# Computed ionisation energy, minimum direct gap and electron affinity for films that contain magnesium

Below are 16 films that contain magnesium. The columns give their ionisation energy, minimum direct gap and electron affinity. These values come from LAK calculations in VASP. The geometry of each crystal was first relaxed with PBE.

| crystal | crystal structure | film | ionisation energy (eV) | minimum direct gap (eV) | electron affinity (eV) |
|---|---|---|---|---|---|
| LiMgP(10-10) | P-62m | 5.7 Å | 4.097 | 0.8 | 3.36 |
| Mg2AsI(11-20) | R3m | 8.8 Å | 5.298 | 2.0 | 3.42 |
| Mg4CdSe5(11-20) | R3m | 8.5 Å | 6.418 | 2.9 | 3.49 |
| MgHfN2(110) | I-42d | 8.6 Å | 4.165 | 1.5 | 2.74 |
| MgO(110) | rock salt | 4.5 Å | 4.720 | 1.7 | 3.04 |
| MgTe2(111) | Pa-3 | 12.3 Å | 5.800 | 1.0 | 4.80 |
| MgCdS2(11-20) | P3m1 | 8.2 Å | 6.736 | 3.1 | 3.59 |
| MgCdSeS(11-20) | R3m | 8.4 Å | 6.574 | 2.8 | 3.74 |
| MgSiO3(100) | C2/m | 12.6 Å | 8.128 | 5.5 | 2.82 |
| MgZnSe2(11-20) | R3m | 8.3 Å | 6.376 | 3.0 | 3.40 |
| CaMgF4(010) | Cmmm | 3.6 Å | 7.260 | 4.5 | 2.81 |
| MgGeN2(100) | Pna2_1 | 13.9 Å | 5.057 | 1.8 | 3.31 |
| MgV2O6(010) | C2/m | 5.2 Å | 8.036 | 2.9 | 5.12 |
| MgHf2O5(010) | Cmcm | 10.3 Å | 7.552 | 3.9 | 3.69 |
| CaMgC4(010) | Cm | 7.4 Å | 6.316 | 3.4 | 2.97 |
| MgSiN2(100) | Pna2_1 | 13.3 Å | 4.984 | 2.7 | 2.39 |

Crystals with a higher ionisation energy mostly have a larger minimum direct gap as well. This is a tendency, not a strict rule. MgV2O6(010) and CaMgC4(010) go against this tendency. MgV2O6(010) has the higher ionisation energy, 8.036 eV against 6.316 eV. Yet its minimum direct gap is smaller, 2.9 eV against 3.4 eV. Compare MgSiO3(100) with MgV2O6(010). Their ionisation energies are close, 8.128 eV and 8.036 eV. Their minimum direct gaps are not, 5.5 eV and 2.9 eV.